# Crystals that contain nickel: formation energy, degree of spin polarisation near the Fermi level and mean nearest-neighbour distance

For 13 crystals that contain nickel, the table gives the formation energy, degree of spin polarisation near the Fermi level and mean nearest-neighbour distance as PBEsol calculations in the unnamed plane-wave code yield them. We derive the mean atomic mass from the formula rather than from the calculations.

```
crystal            formation energy (eV/atom)  mean atomic mass (u)  degree of spin polarisation (%)  mean nearest-neighbour distance (Å)
FeNi (CsCl type)                       0.1109                    57                             81.8                                 2.43
CoNi3Cu4 (R3m)                         0.0464                    61                             53.3                                 2.46
Fe2Ni5 (R-3m)                          0.0215                    58                             55.3                                 2.45
Co2Ni3Cu2 (Cm)                         0.0517                    60                             68.1                                 2.43
MnFeNi5Pd (Immm)                      -0.0607                    64                             35.3                                 2.52
Co3Ni3Pd4 (Cm)                         0.0619                    78                             75.3                                 2.48
MnNiGe (P6_3/mmc)                     -0.2564                    62                             10.8                                 2.40
Fe3NiPdPt (Amm2)                      -0.0943                    88                             47.3                                 2.56
Ni6PdPt (Pmm2)                         0.0080                    82                             78.7                                 2.49
AlCoNiIr (Pmmm)                       -0.3258                    84                             25.9                                 2.56
ZrHfCo4Ni4 (Cmmm)                     -0.0944                    74                             51.6                                 2.38
MnFe2NiB2 (Fmm2)                      -0.3536                    41                              9.7                                 2.12
Ni8AsC (P4/mmm)                        0.6039                    56                             42.2                                 2.07
```

The table shows a tendency for the formation energy to increase along with the degree of spin polarisation near the Fermi level. One exception involves Ni6PdPt and Ni8AsC. Although Ni6PdPt has the higher degree of spin polarisation near the Fermi level, with 78.7 % against 42.2 %, its formation energy of 0.0080 eV/atom is lower than that of Ni8AsC, 0.6039 eV/atom. Averaged over the 3 crystals that contain manganese, the formation energy comes to -0.2236 eV/atom, compared with 0.0390 eV/atom for the rest. Ni8AsC has the highest formation energy in the table, 0.6039 eV/atom, and MnFe2NiB2 the lowest, -0.3536 eV/atom.

Some of these crystals exist only on paper, and calculations of this kind do not show whether all of them can be made.